Calculated volume per atom and density of states near the Fermi level of crystals of space group P-6m2

Using the unnamed code with r2SCAN+SOC, we obtained the volume per atom and density of states near the Fermi level of 14 crystals of space group P-6m2, listed below. The mean atomic mass comes from the formula alone and needs no calculation.

```
crystal,volume per atom (Å³),DOS within 0.2 eV of the Fermi level (states/eV per atom),mean atomic mass (u)
W3Mo2C5,10.38,0.16,80
W2P3,15.64,0.22,92
TiTaC2,12.55,0.27,63
ZrTiN2,10.79,0.28,42
TaMo3N4,10.19,0.32,66
InAu6Sn,19.00,0.34,177
Ta2W3C5,10.80,0.40,97
V2W3C5,9.96,0.49,71
CrMo3N4,9.49,0.50,49
RuMo3N4,10.08,0.53,56
BaPdAs,26.21,0.58,106
ZrTaCu2,16.16,0.58,100
HfTaCu2,16.01,0.80,122
TiTaCu2,14.78,0.96,89
```

As a general tendency, the volume per atom is larger in crystals whose mean atomic mass is higher. An exception appears for V2W3C5 and ZrTiN2, where V2W3C5 has the higher mean atomic mass (71 u against 42 u) but a smaller volume per atom (9.96 Å³ against 10.79 Å³). BaPdAs shows the largest volume per atom in the table, at 26.21 Å³, while CrMo3N4 shows the smallest, at 9.49 Å³. For the 4 crystals that contain molybdenum, the volume per atom averages 10.04 Å³. The other crystals average 15.19 Å³. The series TiTaCu2 14.78 Å³, ZrTaCu2 16.16 Å³, HfTaCu2 16.01 Å³ gives a volume per atom without a consistent direction.